The following table presents calculated values of the band gap and refractive index for 6 crystals with the rock-salt structure. The calculations were performed in Quantum ESPRESSO 7.5 with PBE+D3(BJ). The calculations were performed on crystal structures that had first been relaxed with PBEsol. It should be kept in mind that the mean atomic mass follows from the formula and is therefore not an outcome of the calculations.

```
crystal  mean atomic mass (u)  band gap (eV)  long-wavelength refractive index
KCl                      37.3            5.3                             1.532
NaCl                     29.2            5.2                             1.596
RbCl                     60.5            5.1                             1.535
CsCl                     84.2            5.0                             1.570
NaBr                     51.4            4.2                             1.708
AgCl                     71.7            0.9                             2.294
```

Of the crystals in the table, AgCl has the highest refractive index (2.294) and KCl the lowest (1.532). Crystals with a higher refractive index tend to have a smaller band gap, although the relation is not strict. NaCl departs from this tendency: its refractive index is higher than that of RbCl (1.596 against 1.535), yet its band gap is larger (5.2 eV against 5.1 eV). As one element is replaced by its heavier group neighbours (NaCl 1.596, KCl 1.532, RbCl 1.535, CsCl 1.570), the refractive index shows no monotonic trend.